**Calculated minimum optical phonon frequency and elastic constant C12 for crystals that contain molybdenum**

This report covers 11 crystals that contain molybdenum. Their minimum optical phonon frequency and elastic constant C12 were obtained from PET-OMAD-S calculations carried out with UPET.

| crystal | structure | min. optical phonon at Γ (cm⁻¹) | C12 (GPa) |
|---|---|---|---|
| MoSiC | I4mm | 182.8 | 47 |
| Al2NiMo | Heusler | 177.2 | 139 |
| TiTaMo2 | Heusler | 156.0 | 150 |
| TiAlMo2 | P4/mmm | 152.2 | 143 |
| TaReMoP3 | P-6 | 136.4 | 127 |
| Al2Mo | I4_1/amd | 105.2 | 183 |
| TiNb2Mo3N6 | P3m1 | 90.5 | 197 |
| ZrHf3Mo8 | R3m | 78.0 | 151 |
| HfW2Mo3N6 | P-3m1 | 77.3 | 213 |
| Zr3Ta2MoC6 | P3m1 | 75.3 | 145 |
| WMoCO | P3m1 | 69.0 | 188 |

HfW2Mo3N6 has the highest elastic constant C12 in the table, at 213 GPa, and MoSiC has the lowest elastic constant C12, at 47 GPa. The minimum optical phonon frequency and the elastic constant C12 broadly run against each other here. Where the minimum optical phonon frequency is higher, the elastic constant C12 is mostly lower. Compare Al2Mo with Zr3Ta2MoC6. Although Al2Mo has a higher minimum optical phonon frequency (105.2 cm⁻¹ versus 75.3 cm⁻¹), its elastic constant C12 is higher (183 GPa versus 145 GPa). TiTaMo2 and TaReMoP3 do not follow the tendency either. With 156.0 cm⁻¹ for TiTaMo2 and 136.4 cm⁻¹ for TaReMoP3, the minimum optical phonon frequency is higher for TiTaMo2, while the elastic constant C12 is higher for TiTaMo2, at 150 GPa against 127 GPa. Whether a given crystal can be made is outside what these calculations reveal, and a few of those listed exist only on paper.